What follows are calculated band gaps for 15 crystals of space group P1. I did the calculations in GPAW 26.7.0 at the PBE level. The atomic positions and cells were taken from a prior PBEsol relaxation. Keep in mind that the mean atomic mass is not a computed result. It is fixed by the composition.

```json
[
  {"crystal": "HfSiGeO6", "mean atomic mass (u)": 41.69, "band gap (eV)": 4.6},
  {"crystal": "In12BiSb2As3P6", "mean atomic mass (u)": 93.37, "band gap (eV)": 0.0},
  {"crystal": "ScAlGa4In2Se12", "mean atomic mass (u)": 76.41, "band gap (eV)": 0.7},
  {"crystal": "AuPtGe7Sn", "mean atomic mass (u)": 101.92, "band gap (eV)": 0.0},
  {"crystal": "HfSiSnO6", "mean atomic mass (u)": 46.81, "band gap (eV)": 3.3},
  {"crystal": "Zn3Be2CdTe6", "mean atomic mass (u)": 91.01, "band gap (eV)": 1.8},
  {"crystal": "Si3Sn5", "mean atomic mass (u)": 84.73, "band gap (eV)": 0.0},
  {"crystal": "Fe4SbAs3S4", "mean atomic mass (u)": 58.18, "band gap (eV)": 0.7},
  {"crystal": "Si10Ge5Sn", "mean atomic mass (u)": 47.67, "band gap (eV)": 0.5},
  {"crystal": "HfTi2Si3O12", "mean atomic mass (u)": 30.58, "band gap (eV)": 4.2},
  {"crystal": "Ga6Sb2As3P", "mean atomic mass (u)": 76.47, "band gap (eV)": 0.3},
  {"crystal": "Al4GaAs2P3", "mean atomic mass (u)": 42.04, "band gap (eV)": 1.5},
  {"crystal": "Te4Se5", "mean atomic mass (u)": 100.58, "band gap (eV)": 0.2},
  {"crystal": "Si2Bi3PO14", "mean atomic mass (u)": 46.90, "band gap (eV)": 0.6},
  {"crystal": "Al3Ga2InN6", "mean atomic mass (u)": 34.94, "band gap (eV)": 2.4}
]
```

If I take only the 3 crystals that contain hafnium, the band gap averages 4.0 eV. The others average 0.7 eV. I see a general trend: a larger band gap usually comes with a lower mean atomic mass. Zn3Be2CdTe6 and Si10Ge5Sn don't fit the trend. Although Zn3Be2CdTe6 has the larger band gap (1.8 eV versus 0.5 eV), its mean atomic mass is higher: 91.01 u against 47.67 u. I should add that these calculations say nothing about whether every one of these crystals can be made. Some are known only on paper.